For 12 crystals with the wurtzite structure, we calculated the volume per atom and density with PBEsol+D3(BJ), using VASP, and gathered the results in the table. Unlike the other properties, the mean atomic mass needs no calculation beyond simple arithmetic, since it comes straight from the formula.

\begin{tabular}{lrrr}
\hline
crystal & volume per atom (Å³) & density (g/cm³) & mean atomic mass (u) \\
\hline
MgS & 21.9 & 2.1 & 28.18 \\
SiC & 10.2 & 3.3 & 20.05 \\
AlN & 10.3 & 3.3 & 20.49 \\
BN & 5.8 & 3.5 & 12.41 \\
GaP & 19.6 & 4.3 & 50.35 \\
ZnS & 18.7 & 4.3 & 48.72 \\
CdS & 24.1 & 5.0 & 72.23 \\
GaAs & 22.0 & 5.5 & 72.32 \\
CdSe & 27.4 & 5.8 & 95.69 \\
ZnO & 11.6 & 5.8 & 40.69 \\
CoO & 10.2 & 6.1 & 37.47 \\
GaN & 11.2 & 6.2 & 41.87 \\
\hline
\end{tabular}

No crystal in the table exceeds the volume per atom of CdSe, at 27.4 Å³, and none falls below that of BN, at 5.8 Å³. The mean atomic mass generally follows the volume per atom. Crystals with a larger volume per atom mostly show a higher mean atomic mass, even if not all of them do.

Compare MgS with GaN. MgS has a larger volume per atom, 21.9 Å³ against 11.2 Å³, and still its mean atomic mass, at 28.18 u, is lower than that of GaN, at 41.87 u. With 21.9 Å³ and 22.0 Å³, MgS and GaAs are almost twins in volume per atom. Their mean atomic mass is another matter: 28.18 u for MgS, 72.32 u for GaAs.